The minimum direct gap and effective electron mass shown below were not measured but calculated, with LDA in SIESTA 5.4.2, for 13 crystals that contain zinc. It is important to know that the atomic positions and cell shapes came from an earlier relaxation with r2SCAN. The mean atomic mass is listed only for comparison, since it can be found from the formula without any calculation. A calculation of this kind does not reveal whether each crystal can be made in practice, and some of the crystals here exist only on paper.

| crystal | minimum direct gap (eV) | electron mass (mₑ) | mean atomic mass (u) |
|---|---|---|---|
| ZnCO3 (R-3c) | 4.793 | 0.68 | 25.1 |
| Sc4ZnCdO8 (F-43m) | 2.960 | 0.38 | 34.7 |
| Cs3ZnBr5 (I4/mcm) | 3.567 | 0.35 | 96.0 |
| Mg3Zn2O5 (C2/m) | 3.419 | 0.29 | 28.4 |
| CaZn2O3 (P3m1) | 1.027 | 0.28 | 36.5 |
| Zn4AlGaO7 (P6_3/mmc) | 1.315 | 0.25 | 36.2 |
| MgZn2O3 (Cm) | 1.578 | 0.23 | 33.8 |
| ZnGa4CdO8 (F-43m) | 2.082 | 0.22 | 41.8 |
| Mg3Zn5S8 (Pm) | 2.420 | 0.18 | 41.0 |
| Mg2Zn2SeS3 (P3m1) | 1.881 | 0.18 | 44.3 |
| Mg2ZnHgTe3S (Pmm2) | 0.658 | 0.10 | 91.2 |
| MgZn2Cd2Te5 (R3m) | 0.719 | 0.07 | 101.8 |
| ZnCd4Te4Se (R3m) | 0.310 | 0.04 | 110.4 |

- As a rule of thumb for this table, a larger minimum direct gap mostly comes with a larger effective electron mass, even if not every pair of crystals follows it.
- Not every pair follows the trend, however. Mg3Zn5S8 has a larger minimum direct gap than CaZn2O3, with 2.420 eV compared with 1.027 eV, but its effective electron mass of 0.18 mₑ is smaller than the 0.28 mₑ of CaZn2O3.
- Of all the crystals listed, ZnCO3 has the largest minimum direct gap (4.793 eV) and ZnCd4Te4Se the smallest (0.310 eV).
- If we separate the crystals that contain tellurium from the others, we find a mean minimum direct gap of 0.562 eV for these 3 and 2.504 eV for the remaining ones.